# Calculated lattice parameter a, longitudinal speed of sound, formation energy and shear modulus for crystals of space group P2_1/m that contain germanium

For 17 crystals of space group P2_1/m that contain germanium, I calculated lattice parameter a, longitudinal speed of sound, formation energy and shear modulus with PET-OMat-S in UPET, and the table collects them.

| crystal | a (Å) | longitudinal speed of sound (km/s) | formation energy (eV/atom) | shear modulus (GPa) |
|---|---|---|---|---|
| NaGeI3 | 6.6614 | 1.4 | -0.78 | 2.2 |
| TlGeI3 | 6.1223 | 1.5 | -0.57 | 2.7 |
| HfNiSiGe | 5.7454 | 4.5 | -0.40 | 34.5 |
| NiPdGe2 | 5.5943 | 4.7 | -0.35 | 44.7 |
| Pd2SiGe | 5.7476 | 4.9 | -0.49 | 45.3 |
| Pt2SiGe | 5.7545 | 4.2 | -0.57 | 50.2 |
| HfTaSiGe | 5.1584 | 4.4 | -0.48 | 54.4 |
| Ni2SiGe | 5.3476 | 5.6 | -0.38 | 55.4 |
| NiRuGe2 | 5.6501 | 5.1 | -0.25 | 56.6 |
| NiIrGe2 | 5.3043 | 4.6 | -0.32 | 63.7 |
| SiGeSnN4 | 8.1651 | 7.3 | -0.28 | 70.3 |
| ZrHfSiGe | 5.3210 | 5.2 | -0.80 | 71.9 |
| HfNbSiGe | 5.1836 | 5.2 | -0.59 | 72.0 |
| Ir2SiGe | 5.5621 | 4.7 | -0.51 | 75.4 |
| Ti2Ni2SiGe | 6.1822 | 6.5 | -0.74 | 80.3 |
| Ru2SiGe | 5.8515 | 5.9 | -0.38 | 88.0 |
| VMoGe4 | 6.3583 | 5.8 | -0.13 | 90.0 |

The highest shear modulus in the table belongs to VMoGe4 at 90.0 GPa, and the lowest to NaGeI3 at 2.2 GPa. Mostly, the crystals with a higher shear modulus also show a higher longitudinal speed of sound. Compare Ir2SiGe with Ni2SiGe: Ir2SiGe has the higher shear modulus, 75.4 GPa against 55.4 GPa, while its longitudinal speed of sound of 4.7 km/s is lower than the 5.6 km/s of Ni2SiGe. The same thing happens with HfTaSiGe and NiPdGe2. Although HfTaSiGe has a higher shear modulus (54.4 GPa vs. 44.7 GPa), its longitudinal speed of sound is lower, with 4.4 km/s for HfTaSiGe against 4.7 km/s for NiPdGe2. No consistent rise or fall of shear modulus appears down the group: Ni2SiGe 55.4 GPa, Pd2SiGe 45.3 GPa, Pt2SiGe 50.2 GPa.